Calculated volume per atom and density are given here for 12 crystals that contain copper. The method is PBE, and the program is CP2K 2026.2. Unlike the other columns, the mean atomic mass follows directly from the formula.

| crystal | structure | volume per atom (Å³) | mean atomic mass (u) | density (g/cm³) |
|---|---|---|---|---|
| SrCuH3 | cubic perovskite | 10.72 | 30.84 | 4.78 |
| NbCuO3 | R-3 | 11.87 | 40.89 | 5.72 |
| AlCu2Pt | P2/m | 13.63 | 87.29 | 10.64 |
| Ni3Cu3Sn2 | Pmm2 | 14.05 | 75.52 | 8.92 |
| Cu3AgPt2 | Pm | 14.39 | 114.78 | 13.25 |
| InCuO2 | P6_3/mmc | 14.49 | 52.59 | 6.03 |
| InNiCu | P3m1 | 14.96 | 79.02 | 8.77 |
| Al4CuAu | Cccm | 16.31 | 61.41 | 6.25 |
| Hf2NiCu | Amm2 | 16.74 | 119.80 | 11.89 |
| LaCuO2 | R-3m | 18.63 | 58.61 | 5.22 |
| Cs2AlCuCl6 | Fm-3m | 25.87 | 56.90 | 3.65 |
| CuBiCl4 | Cmmm | 26.50 | 69.05 | 4.33 |

The density is highest for Cu3AgPt2 (13.25 g/cm³). It is lowest for Cs2AlCuCl6 (3.65 g/cm³). A higher density mostly goes with a higher mean atomic mass. This is a tendency, not a strict rule. Compare InCuO2 with CuBiCl4. The density of InCuO2 is higher: 6.03 g/cm³ against 4.33 g/cm³. The mean atomic mass of InCuO2 is lower: 52.59 u against 69.05 u. CuBiCl4 has heavier atoms than InCuO2. Its density is nevertheless lower. The extra room per atom accounts for this, with 26.50 Å³ for CuBiCl4 and 14.49 Å³ for InCuO2. Mass per atom divided by volume per atom gives the density. In the table, 3 crystals contain nickel. Their mean density is 9.86 g/cm³, against 6.65 g/cm³ for the rest.